The table below lists the surface energy relative to the bulk and H2, electron affinity and band gap of 11 films that contain germanium, all calculated with PBEsol in VASP.

| crystal | crystal structure | film | surface energy against bulk and H2 (J/m²) | electron affinity (eV) | band gap (eV) |
|---|---|---|---|---|---|
| SiGeSn(100) | Imm2 | 8.2 Å, H-capped | 0.2 | 3.59 | 0.874 |
| SiGe3(110) | C2/m | 11.4 Å, H-capped | 0.3 | 3.53 | 0.945 |
| Si5Ge(010) | Imm2 | 5.8 Å, H-capped | 0.2 | 3.33 | 1.378 |
| Si3GeSn2(11-20) | P3m1 | 8.3 Å, H-capped | 0.2 | 3.45 | 1.137 |
| Si3Ge(100) | C2/m | 12.7 Å, H-capped | 0.2 | 3.89 | 0.751 |
| SiGe(001) | C2/c | 8.3 Å, H-capped | 0.5 | 3.60 | 1.353 |
| SiGe2(11-20) | P3m1 | 4.0 Å, H-capped | 0.3 | 2.88 | 2.059 |
| SiGe2Sn3(11-20) | P3m1 | 8.6 Å, H-capped | 0.2 | 3.79 | 0.742 |
| Si2Ge3Sn(010) | Cm | 4.0 Å, H-capped | 0.3 | 3.04 | 1.883 |
| Si3Ge2Sn(11-20) | P3m1 | 8.0 Å, H-capped | 0.2 | 3.51 | 1.050 |
| Si2GeSn(11-20) | P3m1 | 4.1 Å, H-capped | 0.2 | 3.03 | 2.437 |

Of all the crystals here, Si3Ge(100) has the largest electron affinity (3.89 eV) and SiGe2(11-20) the smallest (2.88 eV). A larger band gap mostly comes with a smaller electron affinity. The trend does not hold for SiGe(001) and SiGe3(110). With 1.353 eV against 0.945 eV, SiGe(001) is the one whose band gap is larger, but its electron affinity is larger (3.60 eV against 3.53 eV).